**Calculated change in volume per atom and density of states near the Fermi level of cobalt-doped crystals that contain platinum**

For 15 cobalt-doped crystals that contain platinum we calculated the change in volume per atom and density of states near the Fermi level with r2SCAN, using the unnamed code. The results are collected in the table below.

| crystal | crystal structure | defect | change in volume (%) | DOS within 0.4 eV of the Fermi level (states/eV per atom) |
|---|---|---|---|---|
| MnPt7 | Fm-3m | Co-doped, cell of 32 atoms | -0.365 | 1.0 |
| AlCu3Pt4 | I4/mmm | Co-doped, cell of 32 atoms | -0.528 | 0.4 |
| PtMo3 | Pm-3n | Co-doped, cell of 32 atoms | -0.674 | 1.0 |
| TiPt3 | Cu3Au type | Co-doped, cell of 32 atoms | -1.032 | 0.6 |
| Cu3Pt | Cu3Au type | Co-doped, cell of 32 atoms | -0.773 | 0.4 |
| V3Pt | Pm-3n | Co-doped, cell of 32 atoms | -1.206 | 1.2 |
| MnPt5P | P4/mmm | Co-doped, cell of 28 atoms | -0.793 | 0.4 |
| MnPt8 | I4/mmm | Co-doped, cell of 27 atoms | -0.649 | 1.0 |
| Ni2Pt2Si3Ge | P4mm | Co-doped, −2% biaxial strain in the (001) plane, cell of 32 atoms | 0.631 | 0.2 |
| FePt3 | P4/mmm | Co-doped, cell of 32 atoms | -0.730 | 0.7 |
| PtRu5 | P-6m2 | Co-doped, +1.5% biaxial strain in the (0001) plane, cell of 24 atoms | -0.592 | 1.0 |
| In2Pt | antifluorite | Co-doped, cell of 24 atoms | -1.377 | 0.4 |
| LaGa2PtIr | Cmme | Co-doped, cell of 30 atoms | -1.120 | 0.5 |
| Ti2PdPt9 | P4/mmm | Co-doped, cell of 24 atoms | -0.890 | 0.7 |
| Ni3PtSi4 | Pm | Co-doped, cell of 32 atoms | -0.299 | 0.3 |

For the crystals in the table, the density of states near the Fermi level and the change in volume per atom appear to be unrelated. The largest change in volume per atom in the table is that of Co-doped Ni2Pt2Si3Ge (0.631 %), and the smallest is that of Co-doped In2Pt (-1.377 %).